## Crystals that contain silicon: mean nearest-neighbour distance and elastic constant C11

The table below lists the mean nearest-neighbour distance and elastic constant C11 of 13 crystals that contain silicon, calculated with r2SCAN in the unnamed plane-wave code.

```
crystal     structure  mean nearest-neighbour distance (Å)  C11 (GPa)
Co3IrSi4           R3                               2.3230     387.49
TaSiC2            R3m                               1.9601     417.67
Ir4SiGe3           R3                               2.5207     306.97
LaNbSiGeO8      I-4m2                               1.7835     345.41
Si13Ge             R3                               2.3584     193.53
ZrHfSiB        P4/mmm                               2.5648     228.56
Si5Ge3          P-43m                               2.3784     153.65
SiSn            P-6m2                               2.4867     126.83
Mo2SiC          P-6m2                               2.2929     407.76
Mg4SiGeO8       F-43m                               1.8119     317.20
Si11Sn             R3                               2.3704     183.11
Ca3SiN          Pm-3m                               2.5902     111.17
TiNbSi           P3m1                               2.5249     177.97
```

The elastic constant C11 and the mean nearest-neighbour distance show a broad tendency to run in opposite directions. Crystals with a higher elastic constant C11 mostly have a smaller mean nearest-neighbour distance. Against this tendency, ZrHfSiB has a higher elastic constant C11 than Si5Ge3 (228.56 GPa and 153.65 GPa) but a larger mean nearest-neighbour distance (2.5648 Å and 2.3784 Å). The crystals TaSiC2 and Ca3SiN mark the two ends of the range in elastic constant C11, with 417.67 GPa and 111.17 GPa, respectively.